**A table of crystals that contain oxygen: density, transverse speed of sound and volume per atom**

The table below lists the density, transverse speed of sound and volume per atom of 9 crystals that contain oxygen, all calculated with MACE-MPA-0 in MACE 0.3.16.

| crystal | structure | density (g/cm³) | transverse speed of sound (km/s) | volume per atom (Å³) |
|---|---|---|---|---|
| MgZnO2 | P-6m2 | 4.38 | 3.288 | 11.5 |
| Zn4TeSeO2 | P-42m | 5.71 | 1.969 | 18.2 |
| Ca2PbO4 | Pbam | 5.82 | 2.975 | 14.3 |
| AlGaO3 | R3c | 5.16 | 4.749 | 9.3 |
| AlGaAg2O4 | P-3m1 | 6.50 | 3.081 | 12.0 |
| ZnSiO3 | C2/m | 4.75 | 3.358 | 9.9 |
| TiSi2SnO8 | Pmmm | 4.92 | 4.978 | 9.9 |
| Zn3CdO4 | I-42m | 5.76 | 2.403 | 13.4 |
| ZrHfO4 | I-4m2 | 6.31 | 2.454 | 14.6 |

As a loose trend, the transverse speed of sound is lower in those crystals whose volume per atom is larger. The comparison of Ca2PbO4 with Zn3CdO4 goes against the trend. With 14.3 Å³ to 13.4 Å³, Ca2PbO4 has the larger volume per atom, but with 2.975 km/s to 2.403 km/s, its transverse speed of sound is the higher of the two. If the table is split in two, the 4 crystals that contain zinc average 2.755 km/s in transverse speed of sound, while the remaining ones average 3.647 km/s. TiSi2SnO8 has the highest transverse speed of sound in the table, 4.978 km/s, and Zn4TeSeO2 the lowest transverse speed of sound, 1.969 km/s.

Whether all of these crystals can be made is a question that calculations of this sort leave open. Some have never existed outside a computer.